Volume per atom and Debye temperature of crystals with the rock-salt structure

We have now calculated the volume per atom and Debye temperature for 11 crystals with the rock-salt structure, using PBE+D3 in CP2K 2026.2, and the results are collected in the table.

<table>
<tr><th>crystal</th><th>volume per atom (Å³)</th><th>elastic Debye temperature (K)</th></tr>
<tr><td>GaN</td><td>9.66</td><td>705.93</td></tr>
<tr><td>CdO</td><td>13.58</td><td>331.88</td></tr>
<tr><td>LiCl</td><td>16.52</td><td>440.47</td></tr>
<tr><td>CdS</td><td>20.36</td><td>314.03</td></tr>
<tr><td>AgCl</td><td>21.31</td><td>151.52</td></tr>
<tr><td>NaCl</td><td>22.92</td><td>312.44</td></tr>
<tr><td>CdSe</td><td>23.02</td><td>257.52</td></tr>
<tr><td>AgBr</td><td>24.06</td><td>140.64</td></tr>
<tr><td>AgI</td><td>28.58</td><td>146.04</td></tr>
<tr><td>KCl</td><td>32.57</td><td>226.90</td></tr>
<tr><td>RbCl</td><td>38.39</td><td>162.84</td></tr>
</table>

The volume per atom ranges from 9.66 Å³ for GaN up to 38.39 Å³ for RbCl. Where the volume per atom is larger, the Debye temperature is usually lower. A case that breaks the pattern is RbCl next to AgBr. Its volume per atom is larger, 38.39 Å³ compared with 24.06 Å³, and still its Debye temperature is higher, 162.84 K compared with 140.64 K.